**Computed maximum zone-centre phonon frequency without LO shift, minimum optical phonon frequency and band gap of crystals that contain niobium**

The table lists the maximum zone-centre phonon frequency without LO shift, minimum optical phonon frequency and band gap of 11 crystals that contain niobium, calculated at the PBEsol level with Quantum ESPRESSO.

```
crystal                max. phonon at Γ, no LO shift (cm⁻¹)  min. optical phonon at Γ (cm⁻¹)  band gap (eV)
MgTaNbO6 (P-42_1m)                                      871                              -46           2.45
K2SrNb2O7 (I4/mmm)                                      802                              -34           1.49
NbAu3Se4 (P-43m)                                        267                               34           0.42
ScNbF8 (Amm2)                                           708                               75           4.23
Ba2ScNbO6 (Amm2)                                        731                               90           1.39
Ta2NbCN2 (P-6m2)                                        694                              123           0.00
Hf2NbC2N (I4mm)                                         625                              135           0.00
NbIr (P4/mmm)                                           208                              150           0.00
NbW3 (P4/mmm)                                           264                              151           0.00
Nb6C5N (P-31m)                                          730                              179           0.00
NbRuAs (half-Heusler)                                   248                              202           0.28
```

For the 3 entries that contain carbon, the mean band gap amounts to 0.00 eV, as against 1.28 eV for the rest. Crystals with a higher minimum optical phonon frequency tend to have a smaller band gap. This tendency is not without exceptions. Although NbRuAs has the higher minimum optical phonon frequency (202 cm⁻¹ against 123 cm⁻¹ for Ta2NbCN2), its band gap of 0.28 eV is larger than that of Ta2NbCN2, 0.00 eV. Calculations at the PBEsol level generally yield band gaps that are smaller than the experimental values. Negative entries in the table of phonon frequencies correspond to imaginary frequencies. Their presence shows that the structure, as given, is unstable.